# Computed density of states near the Fermi level, change in volume per atom and substitution energy for point defects in crystals that contain ruthenium

Calculations with r2SCAN+rVV10 in the unnamed plane-wave code supply the density of states near the Fermi level, change in volume per atom and substitution energy of 12 point defects in crystals that contain ruthenium, which the following table sets side by side.

| crystal | crystal structure | defect | DOS within 0.4 eV of the Fermi level (states/eV per atom) | change in volume (%) | substitution energy (eV) |
|---|---|---|---|---|---|
| RuSi | CsCl type | Mn-doped, cell of 32 atoms | 0.13 | -0.98 | 0.681 |
| NiIr2RuSi8 | Cmmm | Ga-doped, cell of 24 atoms | 0.26 | 1.48 | 2.501 |
| ZrRu | CsCl type | Mn-doped, cell of 32 atoms | 0.28 | -1.06 | 0.937 |
| Co4RuSi10 | Immm | Fe-doped, cell of 30 atoms | 0.37 | 0.11 | 0.896 |
| Mg3Sc2Ru | P4/mmm | Cd-doped, cell of 54 atoms | 0.41 | -0.40 | -0.238 |
| LuRu2Si2 | I4/mmm | In-doped, cell of 25 atoms | 0.45 | 2.77 | 2.756 |
| Sr2RuO4 | I4/mmm | Cl-doped, cell of 35 atoms | 0.46 | 3.07 | 1.223 |
| RuO2 | P4_2/mnm | Ag-doped, cell of 24 atoms | 0.51 | 2.32 | 2.970 |
| TaAlCoRu | P4mm | Au-doped, cell of 32 atoms | 0.59 | 0.92 | 1.701 |
| Al4RhRu3 | Im-3m | Cu-doped, cell of 32 atoms | 0.59 | -0.18 | 1.278 |
| Ru | hcp | Fe-doped, cell of 36 atoms | 0.76 | -0.27 | 0.420 |
| RuMo | WC type | Cr-doped, cell of 36 atoms | 0.90 | -0.71 | 0.449 |

No crystal here has a change in volume per atom above that of Cl-doped Sr2RuO4, 3.07 %, and none falls below that of Mn-doped ZrRu, -1.06 %. Where the substitution energy is higher, the change in volume per atom tends to be larger too.

Compare Mn-doped ZrRu with Fe-doped Ru. The substitution energy is higher for Mn-doped ZrRu, 0.937 eV against 0.420 eV, and still the change in volume per atom of Mn-doped ZrRu is smaller: -1.06 % against -0.27 %. A further counterexample comes from Ga-doped NiIr2RuSi8 and Cl-doped Sr2RuO4. Ga-doped NiIr2RuSi8 carries the higher substitution energy (2.501 eV against 1.223 eV), and still its change in volume per atom comes out smaller, at 1.48 % compared with 3.07 % for Cl-doped Sr2RuO4.